### Calculated mean nearest-neighbour distance, formation energy and Young's modulus of crystals of three elements

Below are 7 crystals of three elements. Their mean nearest-neighbour distance, formation energy and Young's modulus were calculated using PET-OMat-S as implemented in UPET.

| crystal | structure | mean nearest-neighbour distance (Å) | formation energy (eV/atom) | Young's modulus (GPa) |
|---|---|---|---|---|
| CaAlIn | Imma | 3.0875 | −0.3266 | 66.68 |
| Pb6TeSe5 | P-6m2 | 3.0456 | −0.4575 | 19.63 |
| CrGeTe2 | Pnnm | 2.8706 | 0.0029 | 52.22 |
| Ta3NbSi2 | Fmm2 | 2.6151 | −0.5749 | 278.04 |
| ZrTa3Si4 | Pm | 2.5385 | −0.5579 | 258.55 |
| Au2As2P | C2/m | 2.3891 | −0.0119 | 58.08 |
| Nb6C5N | C2/m | 2.2097 | −0.6088 | 396.28 |

Nb6C5N has the highest Young's modulus in the table (396.28 GPa), and Pb6TeSe5 the lowest Young's modulus (19.63 GPa). Crystals with a higher formation energy tend to have a lower Young's modulus. Compare Au2As2P and Pb6TeSe5: −0.0119 eV/atom against −0.4575 eV/atom for the formation energy, but 58.08 GPa against 19.63 GPa for the Young's modulus, so the Young's modulus of Au2As2P is higher despite its higher formation energy.